Table entries give the ionisation energy, minimum direct gap and electron affinity for 9 films with (110) faces that contain tellurium. These values come from HSE06@PBE calculations carried out in GPAW. The structures were not relaxed at the level used here. They were relaxed beforehand with r2SCAN.

```
crystal,crystal structure,film,ionisation energy (eV),minimum direct gap (eV),electron affinity (eV)
Cd3TeSe2(110),Cmc2_1,4.3 Å,6.32,2.92,3.4
SrCaTe2(110),P4/mmm,9.7 Å,5.00,2.74,2.3
AgInTe2(110),I-42d,4.5 Å,5.93,2.37,3.6
Pb2TeSe(110),P4mm,12.7 Å,4.78,1.22,3.6
Cs2Te3(110),Cmc2_1,20.6 Å,4.43,1.32,3.1
Cd2TeSe(110),Pmn2_1,8.0 Å,5.91,1.74,4.2
ZnTe(110),zinc blende,17.5 Å,5.63,2.35,3.3
MgPb2Te2Se(110),I4mm,6.3 Å,4.80,2.06,3.7
MgTe2(110),Pa-3,9.9 Å,5.39,1.79,3.6
```

A higher ionisation energy usually goes together with a larger minimum direct gap in this table. The tendency does not hold for Cd2TeSe(110) and SrCaTe2(110): Cd2TeSe(110) has the higher ionisation energy, 5.91 eV against 5.00 eV, but a smaller minimum direct gap, 1.74 eV against 2.74 eV.

The minimum direct gap ranges from 1.22 eV for Pb2TeSe(110) to 2.92 eV for Cd3TeSe2(110). Pb2TeSe(110) and MgPb2Te2Se(110) have nearly the same ionisation energy, at 4.78 eV and 4.80 eV. Their minimum direct gaps, however, differ clearly: 1.22 eV and 2.06 eV.